## Volume per atom and minimum optical phonon frequency for a set of crystals of two elements

Table contents: volume per atom and minimum optical phonon frequency of 17 crystals of two elements, from LDA calculations performed with SIESTA 5.4.2.

```
crystal   structure  volume per atom (Å³)  min. optical phonon at Γ (cm⁻¹)
AgAu         P4/mmm                  16.3                           116.88
LiCl       wurtzite                  19.4                            77.20
PtRh3    Cu3Au type                  13.6                           170.78
ZrS2      CdI2 type                  20.7                           165.47
NbBi         I4_1md                  22.3                            87.31
Al2Ru          Fddd                  13.4                           133.09
NbAu2        P6/mmm                  16.5                            47.30
PbSe           Cmcm                  27.3                            34.08
SiGe          P-3m1                  21.2                            72.67
SrSi2          R-3m                  23.0                            96.09
NiCu3    Cu3Au type                  10.6                           195.63
Al5Co          R-3c                  13.8                           -94.69
SnSe2         Fd-3m                  25.7                            37.81
Si7Sn         P-43m                  21.4                            91.54
NbMo3          Immm                  15.6                           179.28
SiC       NiAs type                   8.3                           183.60
Te8Se            C2                  31.1                            34.99
```

In most cases the minimum optical phonon frequency is lower where the volume per atom is larger. For SrSi2 and Al5Co the trend does not hold: SrSi2 has the larger volume per atom (23.0 Å³, 13.8 Å³ for Al5Co), and its minimum optical phonon frequency of 96.09 cm⁻¹ is higher than the -94.69 cm⁻¹ of Al5Co. Among the listed crystals, volume per atom is largest for Te8Se (31.1 Å³) and smallest for SiC (8.3 Å³). Phonon frequencies with a negative sign correspond to imaginary modes and mark the structure as unstable in its present form.